This table collects calculated band gaps for 6 crystals that contain molybdenum. The method throughout is PBE, and the program is VASP 6.6.1. All structures were first relaxed with PBE+D3(BJ). Only then were the listed properties calculated, with a different method. The mean atomic mass is not a result of the calculations. It follows directly from the chemical formula.

```
crystal,structure,band gap (eV),mean atomic mass (u)
W2MoSnS8,Pmm2,0.0,69.9
Mo4Se3S5,P3m1,0.5,65.1
WMoSe4,P-3m1,0.8,99.3
TiMoSeS3,P3m1,0.0,53.2
WMoSe4,P-6m2,0.8,99.3
WMo3Se5S3,P3m1,0.3,80.2
```

Broadly, the mean atomic mass follows the band gap: a larger band gap mostly goes with a higher mean atomic mass. Compare Mo4Se3S5 with W2MoSnS8: the band gap of Mo4Se3S5 is larger (0.5 eV against 0.0 eV), while its mean atomic mass is lower (65.1 u against 69.9 u). This runs against the tendency.